**Computed formation energy, elastic constant C12, longitudinal speed of sound and elastic constant C11 for crystals that contain boron**

Using UPET 0.3.1 with PET-MAD-S 1.6, I obtained the formation energy, elastic constant C12, longitudinal speed of sound and elastic constant C11 of 9 crystals that contain boron, listed in the table below.

```
crystal	formation energy (eV/atom)	C12 (GPa)	longitudinal speed of sound (km/s)	C11 (GPa)
Ga2BSb3 (P3m1)	0.083	33	4.423	111.1
InB5Sb4As2 (P3m1)	0.237	44	5.412	180.7
TaNbB2 (P-6m2)	-0.157	155	6.022	259.7
TiNbB (P3m1)	-0.320	88	6.168	283.5
CaPdBN (P4/nmm)	-1.063	91	6.246	177.5
BSi2As (I-42d)	-0.095	66	7.579	180.8
NbB2 (P6/mmm)	-0.778	73	7.798	430.4
Zr3NbB8 (P6/mmm)	-1.008	15	8.441	437.3
Ti4BN3 (Pm-3m)	-1.671	108	9.763	540.8
```

The formation energy and the longitudinal speed of sound mostly move in opposite directions in this table: a higher formation energy usually goes with a lower longitudinal speed of sound. This does not hold for BSi2As and TiNbB. Although the formation energy of BSi2As is higher (-0.095 eV/atom compared with -0.320 eV/atom), its longitudinal speed of sound of 7.579 km/s is higher than the 6.168 km/s of TiNbB. Another exception concerns NbB2 and CaPdBN. Although the formation energy of NbB2 is higher (-0.778 eV/atom compared with -1.063 eV/atom), its longitudinal speed of sound (7.798 km/s) is higher than that of CaPdBN (6.246 km/s).